### Table of density and mean nearest-neighbour distance for crystals that contain arsenic

I ran SevenNet-0+D3(BJ) calculations in SevenNet for 18 crystals that contain arsenic, and the table gives the density and mean nearest-neighbour distance that came out of them. The mean atomic mass is given by the formula and does not depend on the calculations.

| crystal | density (g/cm³) | mean nearest-neighbour distance (Å) | mean atomic mass (u) |
|---|---|---|---|
| Sb2As2Te5Se (Pm) | 6.5 | 2.8805 | 111 |
| Sb2As2Te3Se3 (Cm) | 6.3 | 2.7917 | 101 |
| Ga4Sb3As (Amm2) | 5.5 | 2.5584 | 90 |
| GaIn3As4 (P-43m) | 5.5 | 2.5474 | 89 |
| Ga2InAs3 (Imm2) | 5.4 | 2.4889 | 80 |
| Ga3InAs4 (Pm) | 5.3 | 2.4790 | 78 |
| In3As2P (I-4m2) | 5.3 | 2.5960 | 88 |
| In2AsP (Pmn2_1) | 5.2 | 2.5663 | 84 |
| AlIn2SbAs2 (Imm2) | 5.1 | 2.5958 | 88 |
| AlCdAsSe (R3m) | 4.9 | 2.4606 | 73 |
| MgCdGe2As4 (I-4) | 4.8 | 2.4923 | 73 |
| AlGa2As3 (Imm2) | 4.7 | 2.4513 | 65 |
| Al2Ga2SbAs3 (Cm) | 4.7 | 2.4747 | 67 |
| Sb2AsPO8 (Pm) | 4.6 | 1.6996 | 40 |
| AlBAs2 (R3m) | 4.4 | 2.1846 | 47 |
| NbAsO5 (Pnma) | 3.6 | 1.7602 | 35 |
| AlAsO4 (P3_121) | 3.4 | 1.7143 | 28 |
| Al2AsP (R3m) | 3.1 | 2.3792 | 40 |

The density ranges from 3.1 g/cm³ for Al2AsP to 6.5 g/cm³ for Sb2As2Te5Se. A higher density usually goes with a higher mean atomic mass here.

Ga2InAs3 and AlIn2SbAs2 go against this: with 5.4 g/cm³ against 5.1 g/cm³, Ga2InAs3 has the higher density, while its mean atomic mass (80 u) is lower than that of AlIn2SbAs2 (88 u). The volume per atom explains why AlIn2SbAs2 is less dense than Ga2InAs3 despite its heavier atoms. It is 28.5 Å³ for AlIn2SbAs2 but only 24.6 Å³ for Ga2InAs3. If I take the 3 crystals that contain oxygen, their densities average 3.9 g/cm³. For the rest of the table the average is 5.1 g/cm³.